## Values of volume per atom and density for crystals of space group P4mm

The volume per atom and density shown here for 8 crystals of space group P4mm come from PBE calculations run in VASP. The mean atomic mass isn't a calculated result. It follows directly from the formula.

```
crystal	volume per atom (Å³)	mean atomic mass (u)	density (g/cm³)
BaTe	38.98	132.5	5.6
NdAl2S	21.25	57.6	4.5
LiS3	24.19	25.8	1.8
Mg3Sn2N2	21.02	48.3	3.8
SnO2	20.19	50.2	4.1
KSiH	17.77	22.7	2.1
AuSbSe3	27.31	111.1	6.8
BiTe3	55.12	147.9	4.5
```

The density ranges from 1.8 g/cm³ for LiS3 up to 6.8 g/cm³ for AuSbSe3. The mean atomic mass and the density mostly move together, so a higher mean atomic mass usually means a higher density. Not every pair fits. The mean atomic mass of BiTe3 is higher than that of AuSbSe3 (147.9 u against 111.1 u), and still the density of BiTe3 is lower (4.5 g/cm³ against 6.8 g/cm³). Why is BiTe3 less dense than AuSbSe3 when its atoms are heavier? Its volume per atom is 55.12 Å³, against 27.31 Å³ for AuSbSe3. Density is mean atomic mass divided by that volume, so the larger volume decides it.